The table collects the calculated volume per atom, density and formation energy of 15 crystals of space group Cm, obtained with PET-MAD-S 1.6 as implemented in UPET.

```
crystal       volume per atom (Å³)  density (g/cm³)  formation energy (eV/atom)
Ta4NbMoC6                    11.03             12.4                      -0.598
Sc3AlIn3N7                   11.43              6.3                      -1.072
YAl2N3                       12.42              4.1                      -1.535
Al2B3P5                      14.69              2.7                      -0.363
Mo2AsP3                      15.39              6.5                      -0.445
B2SbAs                       15.85              5.7                       0.164
In5Ag4AuSn2                  22.45              8.9                       0.003
Si3Sn2                       25.61              4.2                       0.135
Zn3CdHgPbSe6                 26.18              6.3                      -0.650
Au4Pb2SbAs3                  26.32              9.8                       0.045
Ga4Se2SI                     27.21              4.5                      -0.365
Cd4Se3S                      27.93              5.3                      -0.777
Zn3HgTe4                     30.18              6.2                      -0.481
GePb3TeSe3                   30.69              7.2                      -0.496
Pb2TeS                       30.93              7.7                      -0.586
```

The formation energy is highest for B2SbAs (0.164 eV/atom) and lowest for YAl2N3 (-1.535 eV/atom). No clear relation between formation energy and volume per atom is apparent in this table. The 3 crystals that contain aluminium have a mean formation energy of -0.990 eV/atom, compared with -0.338 eV/atom for the remaining crystals.